### Crystals of space group C222 compared by band gap, formation energy and effective electron mass

The table below lists the band gap, formation energy and effective electron mass of 7 crystals of space group C222, all calculated with PBEsol in VASP 6.6.1.

```
crystal,band gap (eV),formation energy (eV/atom),electron mass (mₑ)
WSi2O6,0.342,-2.32,1.26
B6SbAsP4,0.674,-0.16,0.34
Y3AlGaIn3N8,0.708,-0.74,0.17
Mn2TeSe,0.829,-0.14,1.08
ZrHfGe2O8,3.038,-2.58,0.55
ZrHfSn2O8,3.207,-2.62,0.46
GeC2O6,4.284,-1.02,0.76
```

Of the crystals listed, WSi2O6 has the largest effective electron mass (1.26 mₑ) and Y3AlGaIn3N8 the smallest (0.17 mₑ). We find no clear pattern linking the effective electron mass to the band gap in this set.